Calculated net spin moments per atom for crystals with the spinel structure

Let's look at 8 crystals with the spinel structure. We use CP2K 2026.2 with PBE to calculate their net spin moments per atom, and the table sums them up. One column is not a calculated result: the mean atomic mass, which we read off the formula.

\begin{tabular}{lrr}
\hline
crystal & net moment per atom (μB) & mean atomic mass (u) \\
\hline
AlCo2O4 & 1.0 & 30 \\
GeFe2O4 & 1.1 & 35 \\
MnRh2O4 & 0.0 & 46 \\
Cr2CuO4 & 0.7 & 33 \\
Cr2CuS4 & 0.7 & 42 \\
Mn2ZnTe4 & 1.1 & 98 \\
LiMn2S4 & 0.8 & 35 \\
Cr2CuSe4 & 0.7 & 69 \\
\hline
\end{tabular}

Knowing the net spin moment per atom of a crystal here tells us little about its mean atomic mass.